### Crystals of space group P-6m2: density and mean nearest-neighbour distance

Calculated values of density and mean nearest-neighbour distance for 12 crystals of space group P-6m2 are collected in the table. The calculations used SevenNet-l3i5 in SevenNet. Only the formula is needed for the mean atomic mass, so this column is not a calculated result.

```
crystal    mean atomic mass (u)  density (g/cm³)  mean nearest-neighbour distance (Å)
Sc2CuGeN4                  35.3              4.8                                2.019
CsYMn2O6                   42.8              5.2                                2.119
Al4Ag                      43.2              4.3                                2.817
In2CdSiO6                  46.6              5.9                                1.958
RbTiPBr2                   64.8              3.5                                2.695
HfNbAlC                    77.6              8.1                                2.401
SrPt2PbO6                  78.1              8.6                                2.207
YGaNi3Bi                   90.6              8.7                                2.609
TaMo3As4                   96.1              9.5                                2.578
ZrTa8AlC6                 102.4             12.7                                2.299
PtRu9                     110.5             13.0                                2.670
LuYIr6B3C                 121.8             15.1                                2.356
```

Of the crystals in the table, LuYIr6B3C has the highest density, 15.1 g/cm³, and RbTiPBr2 the lowest density, 3.5 g/cm³. In most cases, the mean atomic mass is higher where the density is higher.

CsYMn2O6 runs against this: its density is higher than that of RbTiPBr2 (5.2 g/cm³ against 3.5 g/cm³), yet its mean atomic mass, 42.8 u, is lower than the 64.8 u of RbTiPBr2. Although its atoms are heavier, RbTiPBr2 is the less dense of the two because they take up more room: a volume per atom of 30.72 Å³ against 13.72 Å³ for CsYMn2O6. Density is the mean atomic mass divided by the volume per atom, so the extra room outweighs the extra mass. A mean density of 12.0 g/cm³ belongs to the 3 crystals that contain carbon. For the remaining crystals it is 7.1 g/cm³. Whether every crystal here can actually be made is not shown by these calculations. Some are known only on paper.